### Density and volume per atom for crystals of three elements

Calculated values of density and volume per atom are reported here for 18 crystals of three elements. They were obtained with the unnamed plane-wave code at the LDA+SOC level. Unlike the other columns, the mean atomic mass is obtained from the formula alone and not from the calculations.

<table>
<tr><th>crystal</th><th>density (g/cm³)</th><th>volume per atom (Å³)</th><th>mean atomic mass (u)</th></tr>
<tr><td>Zn3Ni3Ge2 (Pmm2)</td><td>8.845</td><td>12.143</td><td>64.68</td></tr>
<tr><td>AlCu5Hg2 (Fmmm)</td><td>11.612</td><td>13.333</td><td>93.24</td></tr>
<tr><td>BaSr3O4 (Pm-3m)</td><td>5.570</td><td>17.299</td><td>58.02</td></tr>
<tr><td>VRuSb (half-Heusler)</td><td>8.722</td><td>17.374</td><td>91.26</td></tr>
<tr><td>MoSeS (P6_3mc)</td><td>6.327</td><td>18.107</td><td>68.99</td></tr>
<tr><td>WSeS (P6_3mc)</td><td>8.945</td><td>18.247</td><td>98.29</td></tr>
<tr><td>TaRuSb (half-Heusler)</td><td>11.919</td><td>18.751</td><td>134.59</td></tr>
<tr><td>NbRuSb (half-Heusler)</td><td>9.306</td><td>18.780</td><td>105.25</td></tr>
<tr><td>WMoSe4 (P-6m2)</td><td>8.468</td><td>19.468</td><td>99.28</td></tr>
<tr><td>Al2AsP (P3m1)</td><td>3.140</td><td>21.137</td><td>39.96</td></tr>
<tr><td>HfSeS (P6_3mc)</td><td>7.347</td><td>21.813</td><td>96.51</td></tr>
<tr><td>SnSeS (P6_3mc)</td><td>5.777</td><td>22.012</td><td>76.58</td></tr>
<tr><td>ZrSeS (P6_3mc)</td><td>5.066</td><td>22.099</td><td>67.42</td></tr>
<tr><td>Al2SeS (P-6m2)</td><td>3.058</td><td>22.399</td><td>41.25</td></tr>
<tr><td>Si2GeSn (P3m1)</td><td>4.380</td><td>23.458</td><td>61.88</td></tr>
<tr><td>Al4SbAs3 (P-43m)</td><td>3.971</td><td>23.756</td><td>56.81</td></tr>
<tr><td>Al2TeSe (P-6m2)</td><td>4.033</td><td>26.817</td><td>65.13</td></tr>
<tr><td>NaInI4 (P3m1)</td><td>5.414</td><td>32.993</td><td>107.57</td></tr>
</table>

In most cases, a crystal whose mean atomic mass is higher also has a density that is higher. NaInI4 and Zn3Ni3Ge2 provide a counterexample. The mean atomic mass of NaInI4 is higher (107.57 u against 64.68 u), but the density of NaInI4 is lower (5.414 g/cm³ against 8.845 g/cm³).

NaInI4 has heavier atoms than Zn3Ni3Ge2 but is nonetheless less dense. The explanation lies in the volume per atom, 32.993 Å³ against 12.143 Å³, as density is obtained by dividing the mean atomic mass by this volume. Although the mean atomic mass is nearly identical for Zn3Ni3Ge2 (64.68 u) and Al2TeSe (65.13 u), their densities differ markedly, at 8.845 g/cm³ and 4.033 g/cm³. The values of density span the interval between 3.058 g/cm³, for Al2SeS, and 11.919 g/cm³, for TaRuSb. Taking the 3 entries that contain ruthenium separately, we obtain a mean density of 9.982 g/cm³, against 6.130 g/cm³ for the rest of the table.